The values in the following table are the density of states near the Fermi level and maximum atomic spin moment of 12 crystals of space group P3m1. I obtained them from PBEsol calculations carried out in GPAW. Not all of these crystals need be possible to make, and calculations of this kind cannot settle the question. Some exist only on paper.

```
crystal,DOS within 0.2 eV of the Fermi level (states/eV per atom),max. spin moment of an atom (μB)
ZrHfVO6,0.3,1.04
CrPb2TeSe2,0.3,2.89
Al4CoCu3,0.5,0.98
CoCu2Pt3,0.7,1.85
MnCrBiP,0.7,2.35
MnCrGeP,0.9,0.89
InNi2Au2,1.0,0.65
FeNiSbI,1.0,1.06
Cu2PtRh,1.0,0.33
Co7Ir3,1.0,1.69
InCoAgPd3,1.2,1.92
InCo3CuAg,1.4,1.37
```

Of the crystals listed, CrPb2TeSe2 has the largest maximum atomic spin moment, 2.89 μB, and Cu2PtRh the smallest, 0.33 μB. The density of states near the Fermi level does not follow the maximum atomic spin moment in any clear way here. ZrHfVO6 and FeNiSbI have nearly the same maximum atomic spin moment, 1.04 μB and 1.06 μB, but clearly different densities of states near the Fermi level: 0.3 states/eV per atom and 1.0 states/eV per atom.